**Calculation results for crystals of two elements, estimated Vickers hardness and density**

The table covers 7 crystals of two elements. Its columns give the estimated Vickers hardness and density. Every value comes from a calculation with PET-OMAD-S in UPET.

| crystal | estimated Vickers hardness (GPa) | density (g/cm³) |
|---|---|---|
| Si9C (R3m) | 8.02 | 2.444 |
| Si11Ge (C2) | 7.53 | 2.610 |
| Si9Ge (Imm2) | 7.45 | 2.667 |
| Si7Ge (P-4m2) | 7.45 | 2.750 |
| SiGe9 (R3m) | 6.17 | 5.039 |
| Ge5C (I-4m2) | 7.03 | 5.555 |
| InAs (Pa-3) | 3.83 | 6.145 |

In density, InAs leads the table with 6.145 g/cm³. Si9C comes last with 2.444 g/cm³. Where the estimated Vickers hardness is higher, the density is mostly lower. Ge5C is an exception. Its estimated Vickers hardness is higher than that of SiGe9, 7.03 GPa against 6.17 GPa. Yet its density is higher, 5.555 g/cm³ against 5.039 g/cm³.